This table holds 9 crystals that contain sulfur. The density, formation energy, volume per atom and density of states near the Fermi level shown for each were calculated with r2SCAN in VASP 6.6.1.

| crystal | structure | density (g/cm³) | formation energy (eV/atom) | volume per atom (Å³) | DOS within 0.2 eV of the Fermi level (states/eV per atom) |
|---|---|---|---|---|---|
| V2S5 | I4/mmm | 2.2 | -0.41 | 28.9 | 0.62 |
| Cd4TeSeS2 | Pmmm | 6.5 | -0.56 | 23.1 | 0.09 |
| MoSnS4 | Cmmm | 4.5 | -0.37 | 21.2 | 0.49 |
| TaInS2 | P6_3/mmc | 7.1 | -1.01 | 21.0 | 0.36 |
| Ba2Cu2CS | P-6m2 | 5.9 | -0.27 | 20.7 | 0.19 |
| HfWS4 | P-4m2 | 7.3 | -0.72 | 18.6 | 0.73 |
| Sr2RuS2O2 | Imm2 | 4.8 | -1.75 | 18.3 | 0.42 |
| Li2MoGeS6 | R-3 | 3.5 | -0.55 | 17.8 | 0.16 |
| CrSO6 | P4/mmm | 3.5 | -0.61 | 10.7 | 0.29 |

In this table, density of states near the Fermi level and volume per atom are not related in any clear way. The highest density of states near the Fermi level in the table belongs to HfWS4 (0.73 states/eV per atom), the lowest to Cd4TeSeS2 (0.09 states/eV per atom).

Keep in mind that these calculations say nothing about whether each crystal can actually be made. Some are known only on paper.